## Computed shear modulus, elastic constant C33 and maximum zone-centre phonon frequency without LO shift for a set of crystals that contain lithium

For 7 crystals that contain lithium, we report the shear modulus, elastic constant C33 and maximum zone-centre phonon frequency without LO shift as obtained from calculations with PBE, run in the unnamed code. The mean atomic mass listed here follows from the formula and is therefore independent of the calculations.

| crystal | shear modulus (GPa) | mean atomic mass (u) | C33 (GPa) | max. phonon at Γ, no LO shift (cm⁻¹) |
|---|---|---|---|---|
| Li6WSnS8 (P-42m) | 4.4 | 37.5 | 20 | 472.05 |
| Li2CdGeSe4 (I-42m) | 14.5 | 64.4 | 40 | 340.61 |
| Li2CdSiSe4 (I-4) | 14.6 | 58.8 | 46 | 393.88 |
| Li2MgSb (P4/mmm) | 29.7 | 40.0 | 66 | 335.92 |
| LiY6In (P-6m2) | 20.1 | 81.9 | 67 | 293.43 |
| LiAgO (I4/mmm) | 23.6 | 43.6 | 88 | 582.04 |
| Li2MgZnAg4 (R-3m) | 17.9 | 66.9 | 110 | 326.49 |

- Of all entries, Li2MgZnAg4 has the highest elastic constant C33, at 110 GPa, while Li6WSnS8 has the lowest elastic constant C33, at 20 GPa.
- A higher shear modulus mostly goes together with a higher elastic constant C33 in this set, with some exceptions.
- An example that runs the other way is Li2MgSb, whose shear modulus of 29.7 GPa is higher than the 17.9 GPa of Li2MgZnAg4, while its elastic constant C33, 66 GPa, is lower than the 110 GPa found for Li2MgZnAg4.